### Crystals of space group Cm: calculated effective hole mass and mean nearest-neighbour distance

We calculated the effective hole mass and mean nearest-neighbour distance of 11 crystals of space group Cm with PBE, using VASP, and the results are collected in the table. These results say nothing about whether every crystal here can be made, and some of them exist only on paper.

```
crystal        hole mass (mₑ)  mean nearest-neighbour distance (Å)
Al4Ga3InAs2P6           0.245                                2.405
MgZn4O5                 0.544                                1.994
Al2GaIn2P5              0.249                                2.419
AlGa7SbP7               0.233                                2.398
Al3Ga2As3P2             0.216                                2.418
Zr2HfTiO8               3.572                                2.020
MgZn6O7                 0.518                                1.997
YSc2AlN4                0.479                                2.150
Lu4Te3O3                0.312                                2.391
Mg2Zn2Cd2S5O            0.563                                2.317
AlGa3As3P               0.120                                2.437
```

No crystal in the table exceeds Zr2HfTiO8 in effective hole mass, which reaches 3.572 mₑ there, and none falls below AlGa3As3P, at 0.120 mₑ. On the whole, crystals with a larger mean nearest-neighbour distance have a smaller effective hole mass, though there are exceptions. The tendency does not always hold. For Al2GaIn2P5 the mean nearest-neighbour distance is 2.419 Å, for AlGa7SbP7 it is 2.398 Å. The effective hole mass of Al2GaIn2P5 is 0.249 mₑ, which is larger than the 0.233 mₑ of AlGa7SbP7. Averaged over the 6 crystals that contain aluminium, the effective hole mass comes to 0.257 mₑ. For the remaining crystals the mean is 1.102 mₑ.